For 9 crystals of space group P4/nmm that contain arsenic, we calculated the lattice parameter a and density with LDA, using CP2K 2026.2, and the results are collected in the table below. No calculation is needed for the mean atomic mass, which follows from the formula of each crystal.

<table>
<tr><th>crystal</th><th>mean atomic mass (u)</th><th>a (Å)</th><th>density (g/cm³)</th></tr>
<tr><td>ZrCuSiAs</td><td>64.44</td><td>3.610</td><td>6.94</td></tr>
<tr><td>As2Se2O</td><td>64.76</td><td>3.658</td><td>5.96</td></tr>
<tr><td>ScCuAs2</td><td>64.59</td><td>3.731</td><td>6.73</td></tr>
<tr><td>FeAgAs</td><td>79.55</td><td>3.808</td><td>9.16</td></tr>
<tr><td>YCuAs2</td><td>75.57</td><td>3.834</td><td>7.11</td></tr>
<tr><td>LaCuAs2</td><td>88.08</td><td>3.956</td><td>7.37</td></tr>
<tr><td>NaMnAs</td><td>50.95</td><td>3.976</td><td>4.65</td></tr>
<tr><td>NaMgAs</td><td>40.74</td><td>4.337</td><td>3.06</td></tr>
<tr><td>KMgAs</td><td>46.11</td><td>4.471</td><td>3.02</td></tr>
</table>

There is a broad tendency for the density to be higher in crystals whose mean atomic mass is higher. The trend does not hold for As2Se2O and ZrCuSiAs. Although the mean atomic mass of As2Se2O, 64.76 u, is higher than that of ZrCuSiAs, 64.44 u, its density is lower, at 5.96 g/cm³ against 6.94 g/cm³. The lower density of As2Se2O compared with ZrCuSiAs, despite its heavier atoms, follows from its volume per atom of 18.0 Å³, which exceeds the 15.4 Å³ of ZrCuSiAs. For the 4 crystals that contain copper, the mean density comes to 7.04 g/cm³, against 5.17 g/cm³ for all others. Of all the entries, FeAgAs reaches the highest density, 9.16 g/cm³, whereas KMgAs shows the lowest, 3.02 g/cm³. Volumes from LDA tend to be slightly smaller than measured values, which makes the resulting densities slightly too high.